Here I have collected substitution energy and change in volume per atom for 14 point defects in crystals that contain niobium. All values were calculated with rev-vdW-DF2, using VASP.

| crystal | crystal structure | defect | substitution energy (eV) | change in volume (%) |
|---|---|---|---|---|
| NbW2SnS8 | P-6m2 | P-doped, cell of 36 atoms | 2.133 | 0.113 |
| NbWTeS3 | P3m1 | Sb-doped, +0.8% biaxial strain in the (0001) plane, cell of 24 atoms | 1.095 | -0.071 |
| NbW2MoS8 | Pmm2 | Ta-doped, cell of 24 atoms | -0.661 | 1.179 |
| Nb2WMoS8 | P-6m2 | Br-doped, cell of 36 atoms | -0.259 | 0.935 |
| NbRhTe2Se2 | Pm | Cl-doped, cell of 24 atoms | -0.069 | 1.004 |
| NbWTe3S | P3m1 | Sb-doped, cell of 24 atoms | 0.636 | -0.897 |
| NbVSe2S2 | P3m1 | As-doped, cell of 24 atoms | 1.093 | -0.925 |
| NbWTe2Se2 | P3m1 | V-doped, cell of 24 atoms | -0.550 | -0.222 |
| NbSe2 | P-6m2 | Cl-doped, cell of 36 atoms | -0.964 | -0.129 |
| NbMoTe2Se2 | P3m1 | V-doped, cell of 24 atoms | 0.000 | -0.170 |
| NbWMo2S8 | Pmm2 | Sb-doped, cell of 24 atoms | 4.666 | 4.425 |
| NbW3Se6S2 | P3m1 | P-doped, cell of 36 atoms | 1.201 | -0.558 |
| NbSnSe2S2 | P3m1 | Sb-doped, cell of 24 atoms | 1.946 | 3.858 |
| NbMoSe2S2 | P3m1 | Sb-doped, cell of 24 atoms | 1.472 | 0.739 |

The change in volume per atom is largest for Sb-doped NbWMo2S8, with 4.425 %, and smallest for As-doped NbVSe2S2, with -0.925 %. Change in volume per atom and substitution energy do not appear to be connected in any clear way here.

The defect energies are for neutral defects, with atoms exchanged with the pure elements.